# Densities of states near the Fermi level of crystals that contain tungsten

Below are the densities of states near the Fermi level of 13 crystals that contain tungsten. They were calculated with PBE. The program was PySCF. The geometries come from an earlier relaxation with PBEsol, a separate method. The mean atomic mass is not a result of the calculations. It follows from the formula of each crystal.

```
crystal    structure  mean atomic mass (u)  DOS within 0.2 eV of the Fermi level (states/eV per atom)
V4WCN4          P3m1                 45.56                                                       0.30
ReW3            P2/m                184.43                                                       0.70
K2WCl6         Fm-3m                 52.75                                                       1.08
WN       zinc blende                 98.92                                                       0.92
AlW7            P2/m                164.23                                                       0.49
TaAl4W        P4/mmm                 78.79                                                       0.77
WN          P6_3/mmc                 98.92                                                       0.30
TaFe2W       Heusler                119.12                                                       0.83
Ti4WCN4         P3m1                 44.33                                                       0.58
Nb4WCN4         P3m1                 62.35                                                       0.22
WMo2Si6         Immm                 60.47                                                       0.08
NbWC            P3m1                 96.25                                                       0.36
NbW        CsCl type                138.37                                                       0.57
```

Knowing the mean atomic mass of a crystal here says little about its density of states near the Fermi level. The mean density of states near the Fermi level is 0.36 states/eV per atom for the 4 crystals that contain carbon. It is 0.64 states/eV per atom for all other crystals.